# Table of maximum atomic spin moment and band gap for crystals that contain fluorine

For 12 crystals that contain fluorine we calculated the maximum atomic spin moment and band gap with HSEsol in VASP 6.6.1, and the results are gathered in the table below. Before these calculations, all structures were relaxed with PBEsol. Note on the columns: the mean atomic mass follows from the formula alone and does not depend on the calculations. It should be kept in mind that some of these crystals exist only on paper, and calculations like these cannot show whether they can be made.

| crystal | mean atomic mass (u) | max. spin moment of an atom (μB) | band gap (eV) |
|---|---|---|---|
| CsRbMnHgF6 (F-43m) | 58.8 | 3.0 | 1.7 |
| CsRbMnHgF6 (P4_2/mmc) | 58.8 | 4.5 | 0.6 |
| CsRbMnHgF6 (P4/nmm) | 58.8 | 3.0 | 1.8 |
| CsMnF3 (cubic perovskite) | 49.0 | 4.6 | 6.0 |
| RbMnF3 (cubic perovskite) | 39.5 | 4.6 | 5.3 |
| Rb2MnF6 (Fm-3m) | 37.8 | 2.9 | 5.6 |
| NiF2 (rutile) | 32.2 | 1.8 | 5.7 |
| KNiF3 (cubic perovskite) | 31.0 | 1.7 | 6.0 |
| FeF3 (ReO3 type) | 28.2 | 4.4 | 3.4 |
| NaMnF3 (cubic perovskite) | 27.0 | 4.6 | 3.6 |
| LiMnF3 (cubic perovskite) | 23.8 | 4.6 | 3.3 |
| Li2MnO2F (Cc) | 20.0 | 3.8 | 2.0 |

The 9 crystals that contain manganese have a mean maximum atomic spin moment of 4.0 μB, while the others average 2.6 μB. No clear trend links the band gap to the maximum atomic spin moment in the data shown here.